### Volume per atom and maximum atomic spin moment for crystals that contain sulfur, as calculated

For 10 crystals that contain sulfur, the table gives the volume per atom and maximum atomic spin moment. These are calculated values, obtained with LDA in the unnamed code.

| crystal | structure | volume per atom (Å³) | max. spin moment of an atom (μB) |
|---|---|---|---|
| MnNiS2 | Imma | 13.02 | 3.040 |
| MnNiS2 | P4/mmm | 13.08 | 3.131 |
| MnNiS2 | R-3m | 13.14 | 3.139 |
| Cr2S3 | R-3 | 14.83 | 2.043 |
| TiReS4 | P-6m2 | 17.13 | 0.000 |
| FeCu3S4 | P-43m | 17.32 | 2.253 |
| ZrVS4 | P-6m2 | 18.31 | 0.367 |
| ZrReS4 | P-6m2 | 18.81 | 0.000 |
| TiVPb2S6 | Pmm2 | 21.18 | 0.683 |
| KTiSeS | Pmm2 | 28.15 | 0.652 |

As a rule of thumb, a larger volume per atom goes with a smaller maximum atomic spin moment in this table, with some exceptions. TiVPb2S6 and TiReS4 go against the tendency. Although the volume per atom of TiVPb2S6 is larger (21.18 Å³ versus 17.13 Å³), its maximum atomic spin moment is larger than that of TiReS4 (0.683 μB versus 0.000 μB). The mean maximum atomic spin moment is 3.103 μB for the 3 crystals that contain nickel and 0.857 μB for all the others. TiReS4 and FeCu3S4 have nearly the same volume per atom, 17.13 Å³ and 17.32 Å³, but clearly different maximum atomic spin moments: 0.000 μB and 2.253 μB.

With LDA, calculated volumes tend to be a little smaller than measured ones, which makes the densities a little too high.